Iridium vacancies and their defect formation energy and outward shift of the neighbours

The table holds 8 iridium vacancies. It lists their defect formation energy and outward shift of the neighbours. Quantum ESPRESSO 7.5 was used to compute these with PBEsol.

| crystal | crystal structure | defect | defect formation energy (eV) | mean outward shift of neighbours (Å) |
|---|---|---|---|---|
| IrO2 | Cmmm | Ir vacancy (site 2 of 2), +1% biaxial strain in the (110) plane, cell of 23 atoms | 0.828 | 0.2 |
| Al4Co3Ir | P4/mmm | Ir vacancy, cell of 31 atoms | 1.997 | -0.1 |
| TiIrO4 | Cmmm | Ir vacancy, cell of 23 atoms | 3.322 | 0.2 |
| Ta2NbIr | Heusler | Ir vacancy, cell of 31 atoms | 4.753 | 0.0 |
| Ir | fcc | Ir vacancy, cell of 26 atoms | 2.423 | 0.0 |
| VIr | P4/mmm | Ir vacancy, +0.75% biaxial strain in the (001) plane, cell of 31 atoms | 3.356 | 0.0 |
| ScIr2 | cubic Laves | Ir vacancy, cell of 23 atoms | 2.099 | 0.0 |
| MnIrSb | half-Heusler | Ir vacancy, cell of 23 atoms | 1.207 | -0.1 |

Knowing the defect formation energy does not help to predict the outward shift of the neighbours for these crystals. Compare the Ir vacancy in TiIrO4 with the Ir vacancy in VIr. Their defect formation energies are close, 3.322 eV and 3.356 eV. Their outward shifts of the neighbours are not, 0.2 Å and 0.0 Å.

The defects are neutral. Their energies are for atoms exchanged with the pure elements.